### Maximum shift of a host atom and density of states near the Fermi level for a set of copper vacancies

The following table presents calculated values of the maximum shift of a host atom and density of states near the Fermi level for 9 copper vacancies. The calculations were performed in the unnamed plane-wave code with PBEsol.

| crystal | crystal structure | defect | max. shift of a host atom (Å) | DOS within 0.4 eV of the Fermi level (states/eV per atom) |
|---|---|---|---|---|
| CuRh2Se4 | spinel | Cu vacancy, cell of 27 atoms | 0.041 | 0.5 |
| Al5Cu | P-3m1 | Cu vacancy, cell of 47 atoms | 0.080 | 0.4 |
| Cu2Sb | P4/nmm | Cu vacancy (12-fold site), cell of 23 atoms | 0.117 | 0.3 |
| AlCu | C2/m | Cu vacancy (site 3 of 3), cell of 29 atoms | 0.131 | 0.2 |
| Al6Cu5Ir | Pmmm | Cu vacancy (next to 8 Al and 6 Cu), cell of 23 atoms | 0.145 | 0.3 |
| Al3Cu2 | C2/m | Cu vacancy, cell of 34 atoms | 0.159 | 0.3 |
| FeCu2Se2S | P3m1 | Cu vacancy (next to 3 S), cell of 35 atoms | 0.176 | 0.6 |
| Cu6SnO8 | Fm-3m | Cu vacancy, cell of 29 atoms | 0.181 | 0.4 |
| AlCuAg | Imm2 | Cu vacancy, cell of 26 atoms | 0.240 | 0.2 |

Within this table, the density of states near the Fermi level and the maximum shift of a host atom show no clear relation to each other. Among these crystals, the maximum shift of a host atom is largest for the Cu vacancy in AlCuAg (0.240 Å) and smallest for the Cu vacancy in CuRh2Se4 (0.041 Å).